Calculated change in volume per atom, distance to the site's neighbours and substitution energy of boron-doped crystals that contain germanium

In this table you will find 13 boron-doped crystals that contain germanium. I computed their change in volume per atom, distance to the site's neighbours and substitution energy with PET-MAD-S 1.6, running UPET 0.3.1.

| crystal | crystal structure | defect | change in volume (%) | mean distance to neighbours (Å) | substitution energy (eV) |
|---|---|---|---|---|---|
| Si2Ge3Sn | P3m1 | B-doped, cell of 24 atoms | −3.6 | 2.19 | 1.0 |
| Si3Ge6Sn | Cm | B-doped, cell of 30 atoms | −3.1 | 2.11 | 0.6 |
| SiGeSn2 | P3m1 | B-doped, cell of 32 atoms | −2.8 | 2.30 | 0.9 |
| Si4Ge5Sn | I-4m2 | B-doped, cell of 30 atoms | −2.8 | 2.14 | 0.8 |
| Si3Ge5Sn2 | I-4m2 | B-doped, cell of 30 atoms | −2.7 | 2.17 | 1.0 |
| SiGe7 | R3 | B-doped, cell of 32 atoms | −2.7 | 2.15 | 0.9 |
| Si3Ge | P-6m2 | B-doped, cell of 32 atoms | −2.5 | 2.12 | 0.8 |
| Si2Ge | P3m1 | B-doped, cell of 54 atoms | −1.6 | 2.09 | 0.5 |
| Si7Ge | P-4m2 | B-doped, −3% biaxial strain in the (001) plane, cell of 32 atoms | −1.6 | 2.07 | 0.3 |
| BeGeAs2 | R3m | B-doped, cell of 28 atoms | −1.4 | 2.16 | 1.2 |
| Si4GeC3 | P-43m | B-doped, cell of 64 atoms | −1.1 | 1.87 | 1.1 |
| Si3Ge3SnC | Pmm2 | B-doped, cell of 32 atoms | 1.0 | 2.10 | −1.1 |
| Si4GeC | Cm | B-doped, cell of 36 atoms | 1.0 | 2.06 | −0.6 |

At one end of the range in distance to the site's neighbours stands B-doped SiGeSn2 with 2.30 Å, at the other B-doped Si4GeC3 with 1.87 Å. As a rough rule, the larger the distance to the site's neighbours, the smaller the change in volume per atom, with some exceptions. Not every pair fits. For B-doped BeGeAs2 and B-doped Si3Ge6Sn the distance to the site's neighbours is 2.16 Å and 2.11 Å, the change in volume per atom −1.4 % and −3.1 %, so B-doped BeGeAs2 has the larger change in volume per atom in spite of its larger distance to the site's neighbours. Likewise, B-doped Si3Ge5Sn2 has a larger distance to the site's neighbours than B-doped Si4Ge5Sn, at 2.17 Å compared with 2.14 Å, while its change in volume per atom, −2.7 %, is larger than that of B-doped Si4Ge5Sn, which is −2.8 %. For B-doped Si2Ge and B-doped Si3Ge3SnC the distance to the site's neighbours is nearly the same, 2.09 Å and 2.10 Å, whereas the change in volume per atom is clearly different, −1.6 % and 1.0 %. If I average the distance to the site's neighbours over the 3 crystals that contain carbon, I get 2.01 Å. For the rest the mean is 2.15 Å.

Every defect considered is neutral, and I measure its energy against the pure elements as the source and sink of atoms.